# Effective hole mass, band gap and effective electron mass of crystals that contain nitrogen

The table lists the effective hole mass, band gap and effective electron mass of 10 crystals that contain nitrogen, calculated with LDA in VASP 6.6.1. Before these calculations, the crystal structures had been relaxed with PBEsol.

| crystal | structure | hole mass (mₑ) | band gap (eV) | electron mass (mₑ) |
|---|---|---|---|---|
| ScInN2 | P-4m2 | 1.11 | 1.3 | 0.27 |
| TiSi2Ge3N8 | Pm | 1.16 | 2.1 | 1.40 |
| ZrSi4GeN8 | Pm | 1.16 | 2.5 | 0.77 |
| Si3Ge3N8 | Pm | 1.23 | 3.3 | 0.39 |
| Si3Ge2SnN8 | C2/m | 0.64 | 1.2 | 0.34 |
| ZnTeH4N2 | P2_1 | 0.41 | 2.1 | 0.41 |
| ScInN2 | Pm | 0.57 | 1.4 | 0.41 |
| SiGe2CN4O2 | P1 | 1.58 | 3.6 | 0.60 |
| ScInN2 | P-3m1 | 0.41 | 0.6 | 0.37 |
| Zn3AlGaN4 | Cc | 1.05 | 0.9 | 0.24 |

A larger effective electron mass tends to go with a larger band gap. TiSi2Ge3N8 and Si3Ge3N8 are an exception. With 1.40 mₑ against 0.39 mₑ, TiSi2Ge3N8 has the larger effective electron mass, yet its band gap of 2.1 eV is smaller than the 3.3 eV of Si3Ge3N8. ScInN2 (P-3m1) also deviates. Its effective electron mass of 0.37 mₑ is larger than the 0.27 mₑ of ScInN2 (P-4m2), but its band gap of 0.6 eV is smaller than the 1.3 eV of ScInN2 (P-4m2). Crystals that contain germanium (5 in the table) average 0.70 mₑ in effective electron mass, the rest 0.34 mₑ. With LDA, band gaps typically come out smaller than in measurements.